Crystals of four elements: calculated effective hole mass and mean nearest-neighbour distance

The table below lists the effective hole mass and mean nearest-neighbour distance of 10 crystals of four elements, as calculated with PBEsol in GPAW 26.7.0.

<table>
<tr><th>crystal</th><th>structure</th><th>hole mass (mₑ)</th><th>mean nearest-neighbour distance (Å)</th></tr>
<tr><td>Lu2MgTiO6</td><td>P4/mmm</td><td>1.209</td><td>2.0156</td></tr>
<tr><td>Ca2HfSnO6</td><td>Fm-3m</td><td>1.193</td><td>2.1844</td></tr>
<tr><td>Mg3HgSe2S2</td><td>P3m1</td><td>0.381</td><td>2.5096</td></tr>
<tr><td>GaIn2BAs4</td><td>I-4</td><td>0.082</td><td>2.2809</td></tr>
<tr><td>YTi2NbO8</td><td>I-4</td><td>1.820</td><td>1.8949</td></tr>
<tr><td>La2ScAlO6</td><td>P-6m2</td><td>2.086</td><td>2.0450</td></tr>
<tr><td>Ga2AgAuS4</td><td>I-4</td><td>0.166</td><td>2.3563</td></tr>
<tr><td>GeSnTe2S2</td><td>C2</td><td>0.784</td><td>2.3929</td></tr>
<tr><td>Zn6WMoN8</td><td>Pm</td><td>1.400</td><td>1.9190</td></tr>
<tr><td>Zn3CdTe3Se</td><td>R3m</td><td>0.180</td><td>2.5587</td></tr>
</table>

Of the crystals in the table, Zn3CdTe3Se has the largest mean nearest-neighbour distance, at 2.5587 Å, and YTi2NbO8 has the smallest, at 1.8949 Å. A tendency is apparent: where the mean nearest-neighbour distance is larger, the effective hole mass is usually smaller.

The tendency is not followed by Mg3HgSe2S2 and GaIn2BAs4. Here Mg3HgSe2S2 has the larger mean nearest-neighbour distance, 2.5096 Å compared with 2.2809 Å, while its effective hole mass of 0.381 mₑ is larger than the value of 0.082 mₑ for GaIn2BAs4. Another case of this kind is found in La2ScAlO6 and Zn6WMoN8. The mean nearest-neighbour distance of La2ScAlO6, 2.0450 Å, is larger than that of Zn6WMoN8, 1.9190 Å. Nevertheless, the effective hole mass of La2ScAlO6 (2.086 mₑ) is larger than that of Zn6WMoN8 (1.400 mₑ).